Calculated with PBE0 in the unnamed plane-wave code, the band gaps of 15 crystals that contain selenium are set out below. The geometries were taken from an earlier relaxation with PBEsol. Mean atomic masses are taken from the formulae and do not come from the calculations.

```
crystal            mean atomic mass (u)  band gap (eV)
Mg2SeS (R-3m)                        40            3.6
Hg3SeS2 (Cm)                        124            0.8
Cd6TeSe5 (P3m1)                     100            1.6
InSe (Pnnm)                          97            1.4
Cd5TeSe4 (I-4m2)                    101            2.0
In4SeS3 (Pm)                         79            2.0
Sn3Pb3SeS5 (Cm)                     101            0.7
Zn3SeS2 (Cm)                         57            3.6
Zn5TeSe4 (I-4m2)                     77            2.8
MgZnSe2 (R3m)                        62            3.4
ZnCdSeS (R3m)                        72            2.5
V2AlGaSe8 (C2)                       69            1.6
Zn5HgSe2S4 (Cm)                      68            3.1
NaLiCu2Se2 (Immm)                    52            2.6
Mg2SeS (P-4m2)                       40            4.5
```

The mean atomic masses and band gaps broadly run in opposite directions: crystals with a higher mean atomic mass mostly show a smaller band gap. One departure from the tendency involves Cd5TeSe4 and InSe. Although Cd5TeSe4 has the higher mean atomic mass of the two, at 101 u against 97 u, its band gap of 2.0 eV is larger than the 1.4 eV of InSe. The comparison of In4SeS3 with V2AlGaSe8 gives a further exception. The mean atomic mass is 79 u for In4SeS3 and 69 u for V2AlGaSe8, so In4SeS3 has the higher mean atomic mass, yet its band gap of 2.0 eV is larger than the value of 1.6 eV for V2AlGaSe8. Of the crystals listed, 3 contain magnesium. Their mean band gap is 3.8 eV, compared with 2.1 eV for the others. The values of band gap span the interval between Sn3Pb3SeS5, with 0.7 eV, and Mg2SeS (P-4m2), with 4.5 eV.